### Table of maximum gap near the Fermi level, change in volume per atom and distance to the site's neighbours for point defects in crystals that contain nitrogen

We computed the maximum gap near the Fermi level, change in volume per atom and distance to the site's neighbours of 12 point defects in crystals that contain nitrogen with PBEsol in Quantum ESPRESSO 7.5. The values are listed below.

| crystal | crystal structure | defect | max. gap near the Fermi level (eV) | change in volume (%) | mean distance to neighbours (Å) |
|---|---|---|---|---|---|
| Si2N2O | Cmc2_1 | C-doped, cell of 30 atoms | 3.6 | 1.437 | 1.8120 |
| Al5GaN6 | P31m | 6.67% Cd | 3.0 | 2.510 | 2.1587 |
| Al3BN4 | P-42m | Be-doped, +2.4% biaxial strain in the (001) plane, cell of 32 atoms | 2.8 | -1.548 | 1.8402 |
| Si2GeN4 | Cc | C-doped, cell of 28 atoms | 1.7 | 1.166 | 1.8510 |
| Sr2NCl | R-3m | O-doped, +1% biaxial strain in the (0001) plane, cell of 28 atoms | 1.7 | -1.023 | 2.6391 |
| YAlIn2N4 | Pm | Zn-doped, cell of 32 atoms | 0.9 | -2.307 | 2.0872 |
| Sc3In2N5 | R-3m | 6.67% S | 0.6 | 3.450 | 2.4922 |
| LiZnN | half-Heusler | Mg-doped, cell of 48 atoms | 0.5 | 2.591 | 2.1009 |
| Sc3InN4 | R-3m | 6.25% C | 0.5 | 0.692 | 2.2641 |
| YSc2InN4 | Pmm2 | 6.25% C, +2% biaxial strain in the (001) plane | 0.4 | 0.241 | 2.3481 |
| Sr6GaN5 | P6_3/mcm | Y-doped, cell of 24 atoms | 0.4 | -1.931 | 2.2953 |
| Li5GaTeN2 | P4/mmm | Cl-doped, cell of 36 atoms | 0.3 | -1.435 | 2.8612 |

Looking down the table, one sees that the maximum gap near the Fermi level mostly runs opposite to the distance to the site's neighbours: crystals with a larger distance to the site's neighbours usually have a smaller maximum gap near the Fermi level. O-doped Sr2NCl is an exception to this trend: its distance to the site's neighbours is larger than that of Mg-doped LiZnN (2.6391 Å against 2.1009 Å), yet its maximum gap near the Fermi level is larger (1.7 eV against 0.5 eV).